Computed shear modulus, transverse speed of sound and bulk modulus of crystals that contain zinc

The following table reports calculated values of the shear modulus, transverse speed of sound and bulk modulus for 12 crystals that contain zinc, obtained at the PET-MAD-S 1.6 level in UPET 0.3.1. Only the mean atomic mass is independent of the calculations, being determined by the formula alone.

| crystal | structure | shear modulus (GPa) | transverse speed of sound (km/s) | mean atomic mass (u) | bulk modulus (GPa) |
|---|---|---|---|---|---|
| ZnSiN2 | R3m | 98.3 | 4.516 | 30.4 | 186 |
| ZnTe | rock salt | 31.7 | 2.159 | 96.5 | 55 |
| BaZnPdSb2 | P4/nmm | 25.0 | 1.854 | 110.5 | 59 |
| MgZnHg6Se2S6 | Cm | 14.8 | 1.492 | 102.7 | 54 |
| ZnPt | P4/mmm | 64.9 | 2.062 | 130.2 | 179 |
| ZnBePb2As4 | P1 | 31.2 | 2.187 | 98.6 | 56 |
| ZnSnAsP | I2_12_12_1 | 35.6 | 2.667 | 72.5 | 62 |
| MgZn2CdS4 | P-42m | 24.9 | 2.561 | 49.5 | 67 |
| Zn3CdHgPbSe6 | Cm | 17.6 | 1.673 | 99.2 | 43 |
| Zn4SeS3 | P-43m | 33.0 | 2.722 | 54.6 | 71 |
| Zn2Ga3InTe8 | C2 | 20.8 | 1.934 | 105.4 | 31 |
| ZnPb3Te4 | Cmmm | 19.2 | 1.578 | 149.7 | 41 |

Taken together, the entries show the shear modulus growing with the bulk modulus in most cases, so that a higher bulk modulus mostly goes with a higher shear modulus. One departure from the trend concerns MgZnHg6Se2S6 and Zn2Ga3InTe8. Although the bulk modulus of MgZnHg6Se2S6 is higher, at 54 GPa compared with 31 GPa, its shear modulus is lower, 14.8 GPa against 20.8 GPa. Of the crystals in the table, ZnSiN2 has the highest shear modulus, at 98.3 GPa, while MgZnHg6Se2S6 has the lowest, at 14.8 GPa.